Below are the distance to the site's neighbours and change in volume per atom of 10 point defects in crystals that contain sulfur. Every value was computed with PET-OMat-S using UPET.

| crystal | crystal structure | defect | mean distance to neighbours (Å) | change in volume (%) |
|---|---|---|---|---|
| Zn3SeS2 | P3m1 | As-doped, cell of 24 atoms | 2.40 | 0.1 |
| Y2Nb2SeSN4 | P-6m2 | 8.33% C | 2.16 | 0.5 |
| PtS | P4_2/mmc | 6.25% As, −0.75% biaxial strain in the (001) plane | 2.38 | 0.8 |
| AlAgS2 | I-42d | As-doped, cell of 32 atoms | 2.46 | 1.1 |
| CdZnS2 | P3m1 | 5.56% As | 2.43 | 1.3 |
| Cd8SeS7 | Cmmm | Sb-doped, cell of 32 atoms | 2.90 | 2.6 |
| KS | P-62m | 8.33% Br | 3.20 | 3.3 |
| Be4Se3S | P-43m | Bi-doped, cell of 32 atoms | 2.44 | 3.6 |
| MgZnAl4S8 | F-43m | Pb-doped, cell of 28 atoms | 2.75 | 4.2 |
| K2S | antifluorite | Bi-doped, cell of 24 atoms | 3.49 | 5.8 |

The distance to the site's neighbours ranges from 2.16 Å for Y2Nb2SeSN4 with 8.33% C up to 3.49 Å for Bi-doped K2S. Broadly speaking, crystals whose change in volume per atom is larger mostly have a larger distance to the site's neighbours too. This does not hold for Bi-doped Be4Se3S and Sb-doped Cd8SeS7. The change in volume per atom of Bi-doped Be4Se3S is larger (3.6 % against 2.6 %), but its distance to the site's neighbours of 2.44 Å is smaller than the 2.90 Å of Sb-doped Cd8SeS7.